### Crystals that contain nickel: volume per atom and density

I ran MACE-MPA-0 calculations in MACE for 8 crystals that contain nickel, and the table collects their volume per atom and density. The mean atomic mass column comes from the chemical formula alone.

```
crystal          volume per atom (Å³)  density (g/cm³)  mean atomic mass (u)
TiNi2SnO6 (R3)                  10.98            5.747                    38
FeNi (I4_1/amd)                 11.50            8.267                    57
Fe2CoNi (Pmmm)                  11.48            8.293                    57
NiCu3 (C2/m)                    11.70            8.846                    62
YNiCu (Imma)                    16.23            7.199                    70
BaNi2AsP (Cmme)                 19.45            6.158                    72
CoNi3Pd2 (C2)                   12.62            9.818                    75
Nb2Ni (I4/mcm)                  16.00            8.457                    82
```

As a rule, the larger the volume per atom, the higher the mean atomic mass, although the trend is not strict. YNiCu does not fit the trend. Compared with CoNi3Pd2, its volume per atom is larger (16.23 Å³ against 12.62 Å³), while its mean atomic mass is lower (70 u against 75 u). The largest volume per atom in the table belongs to BaNi2AsP (19.45 Å³), the smallest to TiNi2SnO6 (10.98 Å³).